Here are 9 crystals that contain sodium with their Young's modulus, density, Debye temperature and elastic constant C33, all calculated with MACE-MPA-0 in MACE.

| crystal | structure | Young's modulus (GPa) | density (g/cm³) | elastic Debye temperature (K) | C33 (GPa) |
|---|---|---|---|---|---|
| Na2ZrMoO6 | R3 | 138.50 | 4.30 | 505.70 | 147 |
| Na3Bi2PS6 | P-3m1 | 64.33 | 4.33 | 285.60 | 59 |
| Na2PtH4 | I4/mmm | 45.95 | 4.32 | 286.14 | 63 |
| NaZnP | P4/nmm | 60.11 | 3.43 | 323.68 | 78 |
| NaSbTeSe | R3m | 37.52 | 4.93 | 184.49 | 39 |
| NaC | I4_1/acd | 38.89 | 1.62 | 379.53 | 86 |
| NaInO | P4/mmm | 94.33 | 5.09 | 352.57 | 251 |
| NaSrGa6 | P4/mmm | 46.55 | 5.09 | 225.44 | 51 |
| Na2TeO3 | P-3 | 40.98 | 3.90 | 268.23 | 59 |

As a rule, though not a strict one, a crystal with a higher Debye temperature also has a higher elastic constant C33. Compare Na2ZrMoO6 with NaInO. The Debye temperature is 505.70 K for Na2ZrMoO6 and 352.57 K for NaInO. The elastic constant C33 is 147 GPa and 251 GPa. So Na2ZrMoO6 has the higher Debye temperature and yet the lower elastic constant C33. Of all the crystals here, NaInO comes out with the highest elastic constant C33 (251 GPa), while NaSbTeSe has the lowest (39 GPa).